Calculations with PBE in VASP 6.6.1 yield the band gap and in-plane Young's modulus of 8 sheets that contain aluminium, which the table collects.

| crystal | band gap (eV) | in-plane Young's modulus (N/m) |
|---|---|---|
| AlB2N3 | 3.80 | 186 |
| AlN | 2.90 | 114 |
| AlGaSe2 | 2.18 | 65 |
| LiAlCl4 | 4.60 | 29 |
| LiAlBr4 | 3.19 | 25 |
| LiAlI4 | 1.68 | 22 |
| ZnAl2P2I2 | 1.76 | 22 |
| ZnAlGaP2I2 | 1.82 | 20 |

Of the crystals in the table, LiAlCl4 has the largest band gap, 4.60 eV, and LiAlI4 the smallest band gap, 1.68 eV. On the whole, a larger band gap goes with a higher in-plane Young's modulus. Compare LiAlCl4 and AlN: the first has the larger band gap, 4.60 eV against 2.90 eV, but its in-plane Young's modulus is lower, 29 N/m against 114 N/m.